**Calculated distance to the site's neighbours and change in volume per atom for a set of point defects in crystals that contain selenium**

For 7 point defects in crystals that contain selenium, the distance to the site's neighbours and change in volume per atom listed in the table are results of calculations carried out with MACE at the MACE-MPA-0+D3(BJ) level.

| crystal | crystal structure | defect | mean distance to neighbours (Å) | change in volume (%) |
|---|---|---|---|---|
| Mo4TeSe5S2 | P3m1 | N-doped, cell of 36 atoms | 2.04 | -0.8 |
| Mo2TeSe2S | P3m1 | P-doped, cell of 36 atoms | 2.42 | -1.6 |
| In2SeS | P-6m2 | Ge-doped, cell of 32 atoms | 2.55 | -1.5 |
| W2Mo2TeSe7 | P3m1 | In-doped, cell of 36 atoms | 2.71 | 0.9 |
| Sn2SeS3 | P3m1 | 16.7% Br, −1% biaxial strain in the (0001) plane | 2.95 | 2.0 |
| ZrHfSeS3 | P3m1 | I-doped, cell of 24 atoms | 2.97 | 3.0 |
| Sb2TeSeS | P2/m | Pb-doped, cell of 40 atoms | 3.09 | 0.8 |

The largest distance to the site's neighbours in the set belongs to Pb-doped Sb2TeSeS (3.09 Å), and the smallest to N-doped Mo4TeSe5S2 (2.04 Å). In most of these crystals a larger change in volume per atom is matched by a larger distance to the site's neighbours, although this holds as a tendency rather than a rule. A counterexample is provided by Sn2SeS3 with 16.7% Br, whose change in volume per atom is larger than that of Pb-doped Sb2TeSeS (2.0 % against 0.8 %) while its distance to the site's neighbours is smaller (2.95 Å against 3.09 Å). Averaged over the 3 crystals that contain molybdenum, the distance to the site's neighbours is 2.39 Å, while the other crystals average 2.89 Å.